This table gives calculated values of the outward shift of the neighbours and maximum gap near the Fermi level for 7 point defects in crystals that contain selenium. The calculations were carried out with HSE06 in the unnamed code.

```
crystal       crystal structure                                             defect  mean outward shift of neighbours (Å)  max. gap near the Fermi level (eV)
BaAl2Se2S2                 Cccm                       Se vacancy, cell of 41 atoms                                −0.200                                2.97
Ga2Se2S                    Imm2                       Se vacancy, cell of 44 atoms                                −0.121                                2.40
Zn3Cd4SeS6                  R3m          S vacancy (site 6 of 6), cell of 41 atoms                                −0.310                                1.85
Zn3Hg2Se5                  Imm2                Zn-on-Hg antisite, cell of 30 atoms                                −0.155                                1.21
Pb7TeSeS5                   R3m   Se-on-S antisite (site 3 of 5), cell of 42 atoms                                 0.058                                0.83
Mg2SnPbSe4                 Pmm2  Sn-on-Mg antisite (site 1 of 2), cell of 32 atoms                                 0.133                                0.72
Sn3Pb3Te4Se2                P-1  Se-on-Sn antisite (site 2 of 2), cell of 36 atoms                                 0.070                                0.49
```

Crystals with a larger maximum gap near the Fermi level tend to have a smaller outward shift of the neighbours, although the relation is not strict. Not every pair follows this rule. With 2.97 eV against 1.85 eV, the Se vacancy in BaAl2Se2S2 has a larger maximum gap near the Fermi level than the S vacancy in Zn3Cd4SeS6, but its outward shift of the neighbours is larger: −0.200 Å compared with −0.310 Å. Of all the entries, the Se-on-Sn antisite in Sn3Pb3Te4Se2 shows the smallest maximum gap near the Fermi level and the Se vacancy in BaAl2Se2S2 the largest, with values of 0.49 eV and 2.97 eV respectively. The mean maximum gap near the Fermi level is 0.68 eV among the 3 crystals that contain lead and 2.11 eV among those that do not.